Below are the calculated ionisation energy, electron affinity and band gap of 6 films with (11-20) faces. All values come from PBE calculations in GPAW.

| crystal | crystal structure | film | ionisation energy (eV) | electron affinity (eV) | band gap (eV) |
|---|---|---|---|---|---|
| AlIn2AsP2(11-20) | P3m1 | 4.2 Å | 5.53 | 3.6 | 1.95 |
| ZnSiN2(11-20) | R3m | 7.7 Å | 5.52 | 4.3 | 1.21 |
| Si2GeC(11-20) | R3m | 3.6 Å | 5.01 | 4.1 | 0.88 |
| CaAl2Ge2(11-20) | P-3m1 | 4.2 Å | 4.38 | 3.6 | 0.78 |
| Ga2PN(11-20) | R3m | 5.3 Å | 5.13 | 4.5 | 0.65 |
| Ge3Sn(11-20) | R3m | 10.6 Å, H-capped | 4.44 | 4.0 | 0.42 |

Crystals with a higher ionisation energy mostly have a larger band gap as well. The tendency fails for Ga2PN(11-20) and Si2GeC(11-20). Although Ga2PN(11-20) has the higher ionisation energy, 5.13 eV against 5.01 eV, its band gap of 0.65 eV is smaller than the 0.88 eV of Si2GeC(11-20). The 3 crystals that contain germanium have a mean band gap of 0.69 eV. For the others, the mean is 1.27 eV. Although the ionisation energy of AlIn2AsP2(11-20) (5.53 eV) is close to that of ZnSiN2(11-20) (5.52 eV), their band gap differs clearly: 1.95 eV against 1.21 eV. In this set, Ge3Sn(11-20) has the smallest band gap, 0.42 eV, and AlIn2AsP2(11-20) the largest, 1.95 eV.